Table contents: Poisson's ratio, formation energy, bulk modulus and transverse speed of sound of 7 crystals of four elements, from PET-OMat-S calculations performed with UPET.

<table>
<tr><th>crystal</th><th>structure</th><th>Poisson's ratio</th><th>formation energy (eV/atom)</th><th>bulk modulus (GPa)</th><th>transverse speed of sound (km/s)</th></tr>
<tr><td>Cs4SnPb3I12</td><td>Pm</td><td>0.29</td><td>-1.16</td><td>9.2</td><td>1.0</td></tr>
<tr><td>Ta2CrWN2</td><td>P4mm</td><td>0.28</td><td>-0.75</td><td>308.7</td><td>3.3</td></tr>
<tr><td>Nb2WCN2</td><td>Amm2</td><td>0.23</td><td>-0.74</td><td>331.8</td><td>4.6</td></tr>
<tr><td>VNi3Si3Ge</td><td>Pm</td><td>0.34</td><td>-0.32</td><td>139.0</td><td>2.9</td></tr>
<tr><td>Ag4Bi4Se7S</td><td>R3m</td><td>0.36</td><td>-0.25</td><td>54.8</td><td>1.5</td></tr>
<tr><td>MnAlInNi</td><td>P4mm</td><td>0.26</td><td>-0.19</td><td>104.2</td><td>2.8</td></tr>
<tr><td>PtIrRuMo3</td><td>Amm2</td><td>0.31</td><td>-0.13</td><td>257.7</td><td>2.8</td></tr>
</table>

A higher transverse speed of sound is mostly accompanied by a higher bulk modulus. Compared with PtIrRuMo3, VNi3Si3Ge has a higher transverse speed of sound (2.9 km/s against 2.8 km/s), while its bulk modulus is lower (139.0 GPa against 257.7 GPa). Among the listed crystals, bulk modulus is highest for Nb2WCN2 (331.8 GPa) and lowest for Cs4SnPb3I12 (9.2 GPa).